The table covers 10 crystals that contain sulfur. For each one it lists the refractive index, maximum zone-centre phonon frequency without LO shift, elastic constant C11 and elastic constant C12, as calculated in VASP 6.6.1 with PBE+D3(BJ).

\begin{tabular}{lrrrrr}
\hline
crystal & structure & long-wavelength refractive index & max. phonon at Γ, no LO shift (cm⁻¹) & C11 (GPa) & C12 (GPa) \\
\hline
MoS2 & R3m & 3.6 & 463 & 234.29 & 57 \\
WS2 & R3m & 3.4 & 431 & 255.13 & 55 \\
WMoS4 & P-6m2 & 3.5 & 467 & 243.01 & 54 \\
Mo2SeS3 & P3m1 & 3.6 & 461 & 220.04 & 51 \\
MoSeS & R3m & 3.7 & 437 & 210.39 & 49 \\
WSeS & P-6m2 & 3.5 & 427 & 228.01 & 44 \\
Al4SeS3 & P3m1 & 2.5 & 492 & 106.96 & 28 \\
HfS2 & CdI2 type & 3.0 & 333 & 146.51 & 27 \\
ZrS2 & CdI2 type & 3.2 & 324 & 137.68 & 27 \\
SiS2 & I-42d & 2.3 & 542 & 59.87 & -2 \\
\hline
\end{tabular}

- The elastic constant C11 runs from 59.87 GPa for SiS2 up to 255.13 GPa for WS2.
- As a rule, the crystals with a higher elastic constant C11 also have a higher elastic constant C12, though the rule is not strict.
- A counterexample is HfS2, which has a higher elastic constant C11 than Al4SeS3 (146.51 GPa against 106.96 GPa) and still an elastic constant C12 that is lower (27 GPa against 28 GPa).
- If we split the table, the 3 crystals that contain tungsten average 242.05 GPa in elastic constant C11, and the rest average 159.39 GPa.